**Results for point defects in crystals that contain fluorine: gap between filled and empty levels and maximum atomic spin moment**

The table lists gap between filled and empty levels and maximum atomic spin moment for 6 point defects in crystals that contain fluorine. All values were calculated with PBE+D3(BJ) in VASP.

<table>
<tr><th>crystal</th><th>crystal structure</th><th>defect</th><th>gap between filled and empty levels (eV)</th><th>max. spin moment of an atom (μB)</th></tr>
<tr><td>BiSbN2F2</td><td>C2/c</td><td>Sb vacancy, cell of 23 atoms</td><td>0.04</td><td>0.633</td></tr>
<tr><td>Mg3Cl5F</td><td>P3m1</td><td>Cl interstitial, cell of 37 atoms</td><td>0.84</td><td>0.411</td></tr>
<tr><td>AsPN2F4</td><td>Cm</td><td>C-doped, cell of 24 atoms</td><td>1.04</td><td>0.381</td></tr>
<tr><td>SbOF</td><td>Pnma</td><td>Sb vacancy, cell of 23 atoms</td><td>0.45</td><td>0.264</td></tr>
<tr><td>TiSnF8</td><td>Cmmm</td><td>Bi-doped, cell of 40 atoms</td><td>0.56</td><td>0.255</td></tr>
<tr><td>BiF5</td><td>I4/m</td><td>Bi vacancy, cell of 23 atoms</td><td>0.04</td><td>0.168</td></tr>
</table>

No clear link between the gap between filled and empty levels and the maximum atomic spin moment is seen here.